# Computed band gaps of crystals that contain nickel

Gathered in the table are 8 crystals that contain nickel, together with their band gaps as calculated with Elk using WC. Before these calculations, all structures were relaxed using PBEsol. Only the mean atomic mass is independent of the calculations, being determined by the formula alone.

| crystal | structure | band gap (eV) | mean atomic mass (u) |
|---|---|---|---|
| NiAgPdSn | P3m1 | 0.0 | 97.92 |
| AlNiCuIr | P4mm | 0.0 | 85.36 |
| NiIrSi2 | Pmm2 | 0.0 | 76.77 |
| NiAu3 | Cu3Au type | 0.0 | 162.40 |
| YNiBi | half-Heusler | 0.2 | 118.86 |
| TiNiSn | half-Heusler | 0.5 | 75.09 |
| TiNiGe | half-Heusler | 0.7 | 59.73 |
| TiNiSi | half-Heusler | 0.8 | 44.88 |

Taken together, the entries show the band gap falling as the mean atomic mass grows in most cases, so that a higher mean atomic mass mostly goes with a smaller band gap. One pair that goes against it is YNiBi and NiIrSi2. Although YNiBi has the higher mean atomic mass, 118.86 u compared with 76.77 u, its band gap of 0.2 eV is larger than the 0.0 eV of NiIrSi2. Band gaps calculated with WC are usually smaller than measured ones.